**Calculated volume per atom, effective hole mass and band gap of crystals that contain indium**

For 15 crystals that contain indium, the volume per atom, effective hole mass and band gap have been calculated with rSCAN, using VASP. The results are collected in the table below.

```
crystal           volume per atom (Å³)  hole mass (mₑ)  band gap (eV)
Al2GaInSb4 (R3m)                  30.8            0.11            0.4
In4AsP3 (Cm)                      26.3            0.16            0.8
GaInP2 (P-4m2)                    22.8            0.20            1.3
InBP2 (P-4m2)                     17.8            0.22            0.5
Al3InAs4 (R3m)                    24.2            0.25            1.4
Al3InP4 (R3m)                     21.7            0.37            1.5
AlIn2N3 (P3m1)                    13.8            0.37            0.7
AlGaIn2N4 (Pm)                    13.2            0.41            1.1
ScGaIn2N4 (Pm)                    14.2            0.45            1.4
InAlN2 (P3m1)                     12.9            0.50            1.4
ScAlIn2N4 (Pm)                    13.8            0.55            1.6
AlGa2InS6 (R3)                    18.9            0.64            1.4
Al3Ga3In2N8 (Pm)                  12.0            0.67            1.5
ScAl2InN4 (P3m1)                  12.6            0.78            2.1
Al3InO4 (Amm2)                    13.9            0.98            2.4
```

The values of volume per atom are bounded by those of Al2GaInSb4 and Al3Ga3In2N8, at 30.8 Å³ and 12.0 Å³ respectively. Where the volume per atom is larger, the effective hole mass is usually smaller. One departure from the trend concerns AlGa2InS6 and AlIn2N3. With a volume per atom of 18.9 Å³, AlGa2InS6 lies above AlIn2N3 at 13.8 Å³, but its effective hole mass, 0.64 mₑ, is larger than that of AlIn2N3, 0.37 mₑ. For the 7 entries that contain nitrogen, the mean volume per atom amounts to 13.2 Å³, as against 22.1 Å³ for the remainder.